Crystals of three elements: calculated shear modulus, Poisson's ratio, elastic constant C11 and density

The table lists 11 crystals of three elements with their shear modulus, Poisson's ratio, elastic constant C11 and density, calculated with PBEsol in the unnamed code.

| crystal | structure | shear modulus (GPa) | Poisson's ratio | C11 (GPa) | density (g/cm³) |
|---|---|---|---|---|---|
| In2TeS2 | I4_1md | 11 | 0.235 | 33.6 | 4.50 |
| MgSiO3 | R-3 | 124 | 0.242 | 434.3 | 3.77 |
| TiAl2Ag | P-6m2 | 65 | 0.264 | 186.6 | 5.42 |
| BaTiO3 | P6_3/mmc | 82 | 0.275 | 273.9 | 5.98 |
| ScPdSi | P-62m | 73 | 0.286 | 237.4 | 6.21 |
| Cd6SeS5 | P3m1 | 17 | 0.370 | 83.3 | 5.01 |
| Al2CuIr | Heusler | 51 | 0.374 | 204.1 | 9.69 |
| LiNi2Sn | Heusler | 29 | 0.392 | 131.1 | 7.79 |
| AlIn2Sb3 | P-3m1 | 12 | 0.402 | 76.9 | 6.62 |
| Ti2TaW | Heusler | 37 | 0.404 | 219.3 | 11.86 |
| InAuSn2 | P4/mmm | 7 | 0.449 | 74.5 | 9.80 |

A higher density tends to go with a higher Poisson's ratio in this table. For BaTiO3 and Cd6SeS5, the density is 5.98 g/cm³ and 5.01 g/cm³, and the Poisson's ratio is 0.275 and 0.370. Here the crystal with the higher density has the lower Poisson's ratio, against the tendency. Among these crystals, MgSiO3 has the lowest density, 3.77 g/cm³, while that of Ti2TaW is highest, 11.86 g/cm³.